### Crystals that contain arsenic, band gaps

Below are band gaps for 12 crystals that contain arsenic. The values were computed with HSE06@PBE, using GPAW. All crystal structures come from a prior relaxation with PBE+D3(BJ). The mean atomic mass is not a calculated result. It follows from the formula.

```
crystal             mean atomic mass (u)  band gap (eV)
Al2AsNO8 (P222)                       23          4.787
Sb3As5O12 (P1)                        47          4.336
Nb2SbAsO8 (Pm)                        43          3.781
BiAsN2F2 (C2/c)                       58          3.132
LuTlAsCl (R3m)                       122          2.458
As2SeSCl2 (P2_1/m)                    55          1.965
AlAsSe2S2 (P-4)                       54          1.961
SbAsS2I2 (Pmc2_1)                     86          1.945
SbAsSeSI2 (Pm)                        94          1.857
As2Se3 (Pnma)                         77          1.107
AgBiAsCl (R3m)                       107          1.001
AsPSe3 (C2/m)                         69          0.689
```

The largest band gap belongs to Al2AsNO8, at 4.787 eV. The smallest belongs to AsPSe3, at 0.689 eV. Crystals with a higher mean atomic mass mostly have a smaller band gap. Compare LuTlAsCl and AsPSe3: mean atomic mass 122 u against 69 u, band gap 2.458 eV against 0.689 eV. Here the higher mean atomic mass comes with a band gap that is larger.